11 crystals of four elements, effective hole mass and density. All values calculated with r2SCAN+D4 in VASP.

\begin{tabular}{lrrr}
\hline
crystal & structure & hole mass (mₑ) & density (g/cm³) \\
\hline
AlGa3SbAs3 & Amm2 & 0.134 & 5.04 \\
AlGa3As3P & Amm2 & 0.190 & 4.66 \\
AlInAsP & Pmm2 & 0.230 & 4.30 \\
Bi4Te4SeS & P2/m & 0.233 & 7.40 \\
Al4GaInAs6 & C222 & 0.237 & 4.38 \\
Al5GaAs5P & Cm & 0.259 & 3.80 \\
Sb2TeSeS & Pm & 0.308 & 5.70 \\
In4TeSeS2 & P3m1 & 0.321 & 5.11 \\
Mg4CdSe2S3 & R3m & 0.668 & 3.17 \\
Bi4SeS3Cl4 & Pm & 0.950 & 5.98 \\
K3NaTe2O6 & P-3 & 2.041 & 3.79 \\
\hline
\end{tabular}

The highest density belongs to Bi4Te4SeS, at 7.40 g/cm³. The lowest belongs to Mg4CdSe2S3, at 3.17 g/cm³. Effective hole mass and density show no clear relation in this table. The effective hole mass of Bi4Te4SeS (0.233 mₑ) is close to that of Al4GaInAs6 (0.237 mₑ). Their densities differ clearly: 7.40 g/cm³ against 4.38 g/cm³.

Calculations of this kind do not determine which crystals can be made. Some of those listed exist only on paper.